Listed below are 10 point defects in crystals that contain niobium with their defect formation energy, maximum shift of a host atom and outward shift of the neighbours, calculated in the unnamed code at the r2SCAN level.

```
crystal    crystal structure                                                                     defect  defect formation energy (eV)  max. shift of a host atom (Å)  mean outward shift of neighbours (Å)
Ba2LaNbO6               I4/m                                  O vacancy (4-fold site), cell of 39 atoms                         6.616                           0.28                                 0.076
NbCr2            cubic Laves                                               Nb vacancy, cell of 23 atoms                         4.463                           0.09                                -0.041
MgNb2S4                 Pnnm                                        Nb-on-Mg antisite, cell of 28 atoms                         1.810                           0.05                                -0.024
YNbBe2Si2              P-3m1                                        Be-on-Si antisite, cell of 24 atoms                         1.077                           0.07                                -0.064
Nb2Al3Ni            P6_3/mmc                                        Al-on-Ni antisite, cell of 36 atoms                         0.802                           0.13                                 0.121
TaNbC2                  R-3m                                                C vacancy, cell of 27 atoms                         0.528                           0.11                                 0.104
Ta5NbN6                   Pm                          Nb-on-Ta antisite (site 3 of 5), cell of 24 atoms                         0.005                           0.02                                 0.013
Ta3NbN4                 Cmm2                          Nb-on-Ta antisite (site 1 of 2), cell of 32 atoms                        -0.009                           0.01                                 0.013
Nb2AsP                  Imm2  P-on-As antisite, +2% biaxial strain in the (001) plane, cell of 36 atoms                        -0.478                           0.05                                -0.045
ZrNbN2                 P-6m2                                        Zr-on-Nb antisite, cell of 36 atoms                        -1.207                           0.04                                 0.042
```

The maximum shift of a host atom ranges from 0.01 Å for the Nb-on-Ta antisite in Ta3NbN4 to 0.28 Å for the O vacancy in Ba2LaNbO6. In most cases, a larger maximum shift of a host atom goes with a higher defect formation energy. The tendency does not hold for the C vacancy in TaNbC2 compared with the Nb-on-Mg antisite in MgNb2S4. Although the maximum shift of a host atom of the C vacancy in TaNbC2 is larger, at 0.11 Å against 0.05 Å, its defect formation energy of 0.528 eV is lower than the 1.810 eV of the Nb-on-Mg antisite in MgNb2S4.

The energies listed are for neutral defects, taking the pure elements as the source and sink of atoms.